# Sheets that contain chlorine: energy above the bulk, band gap and electron affinity

These 6 sheets that contain chlorine are listed with their energy above the bulk, band gap and electron affinity, which we calculated with vdW-DF-cx in SIESTA.

```
crystal          form  energy above the bulk (J/m²)  band gap (eV)  electron affinity (eV)
AlCl3    single layer                         0.270          5.413                     2.4
YCl3         2 layers                         0.208          4.717                     3.5
CdCl2    single layer                         0.293          4.194                     3.7
ZnCl2        2 layers                         0.263          4.153                     3.5
ZrNCl    single layer                         0.265          1.824                     4.9
CrCl3        2 layers                         0.334          1.671                     4.8
```

A larger band gap usually comes with a smaller electron affinity here, with some exceptions. Compare CdCl2 and ZnCl2. The band gap of CdCl2 is larger (4.194 eV against 4.153 eV), but its electron affinity is larger (3.7 eV against 3.5 eV). AlCl3 has the largest band gap in the table, 5.413 eV, while CrCl3 has the smallest, 1.671 eV.